## Calculated volume per atom and density for crystals of two elements

This table holds calculated values of volume per atom and density for 12 crystals of two elements. The calculations used revPBE and were run in GPAW. Mean atomic masses are taken from the formulas and do not depend on the calculations.

```
crystal  structure  volume per atom (Å³)  density (g/cm³)  mean atomic mass (u)
SnTe     rock salt                 33.54             6.10                   123
InAs      wurtzite                 30.26             5.21                    95
GaAs      wurtzite                 24.54             4.89                    72
NaCl     CsCl type                 22.89             2.12                    29
PdTe     NiAs type                 20.45             9.50                   117
ScF3     ReO3 type                 16.95             2.50                    25
NbRh        P4/mmm                 16.06            10.12                    98
TiSi2         Fddd                 14.39             4.00                    35
TiNi     CsCl type                 13.94             6.35                    53
GaN       wurtzite                 12.33             5.64                    42
BP        wurtzite                 11.93             2.91                    21
AlN       wurtzite                 10.84             3.14                    20
```

The volume per atom spans from 10.84 Å³ for AlN to 33.54 Å³ for SnTe. The mean atomic mass and the volume per atom tend to move together. Where the mean atomic mass is higher, the volume per atom is mostly larger too. An exception appears between NbRh (mean atomic mass 98 u, volume per atom 16.06 Å³) and NaCl (mean atomic mass 29 u, volume per atom 22.89 Å³). The mean atomic mass is higher for NbRh, but its volume per atom is smaller. TiNi and ScF3 do not follow the tendency either. TiNi reaches the higher mean atomic mass of the two (53 u against 25 u), yet its volume per atom (13.94 Å³) is smaller than that of ScF3 (16.95 Å³).